Calculated Poisson's ratio, mean nearest-neighbour distance and elastic constant C11 for crystals of space group R3m that contain tellurium

For 11 crystals of space group R3m that contain tellurium, I calculated Poisson's ratio, mean nearest-neighbour distance and elastic constant C11 with LDA in CP2K 2026.2, and the table collects them.

```
crystal    Poisson's ratio  mean nearest-neighbour distance (Å)  C11 (GPa)
Al2TeSe             0.2559                                2.532       87.7
ScBiTe2S            0.2481                                2.816       94.7
BiSbTe2Se           0.2480                                2.983       89.5
Cd4HgTe5            0.3501                                2.794       69.8
GeBi2Te3S           0.2455                                2.913       88.7
Hg2TeSe             0.3729                                2.675       74.4
MgZnTe2             0.3247                                2.653       72.5
Cd2TeSe             0.3598                                2.660       74.4
Ge4TeSe3            0.2275                                2.650      115.0
Zn2TeSe             0.3017                                2.469      105.2
AlSbTe2Se           0.2989                                2.798       81.5
```

For Cd4HgTe5 the elastic constant C11 is 69.8 GPa, the lowest in the set, whereas Ge4TeSe3 reaches 115.0 GPa, the highest. In general, a higher Poisson's ratio goes with a lower elastic constant C11 in this table. An exception shows up with Zn2TeSe, whose Poisson's ratio of 0.3017 is higher than that of GeBi2Te3S (0.2455). Its elastic constant C11, 105.2 GPa, is nonetheless higher than the 88.7 GPa of GeBi2Te3S. Zn2TeSe and AlSbTe2Se have nearly the same Poisson's ratio (0.3017 and 0.2989), yet their elastic constant C11 differs clearly, 105.2 GPa against 81.5 GPa.